I ran 9 crystals that contain sulfur through GPAW 26.7.0 at the r2SCAN+D3(BJ) level. The table gives their mean nearest-neighbour distance and minimum direct gap.

| crystal | mean nearest-neighbour distance (Å) | minimum direct gap (eV) |
|---|---|---|
| BiSI (Pnma) | 2.799 | 2.137 |
| ZrS2 (CdI2 type) | 2.561 | 1.786 |
| TiSnS4 (P3m1) | 2.493 | 0.821 |
| Mo2TeS3 (P3m1) | 2.459 | 0.891 |
| GaInS2 (R3m) | 2.431 | 1.478 |
| GaInS2 (P3m1) | 2.431 | 1.475 |
| Al2Ga2Se3S (P3m1) | 2.421 | 1.928 |
| LiInS2 (P3m1) | 2.398 | 1.114 |
| CuH4C5SN3 (P2_1) | 1.228 | 1.477 |

TiSnS4 has the smallest minimum direct gap here, 0.821 eV. At the other end is BiSI, with 2.137 eV. I see no clear link between mean nearest-neighbour distance and minimum direct gap in this table. Mo2TeS3 and Al2Ga2Se3S are close in mean nearest-neighbour distance (2.459 Å, 2.421 Å) but not in minimum direct gap (0.891 eV, 1.928 eV).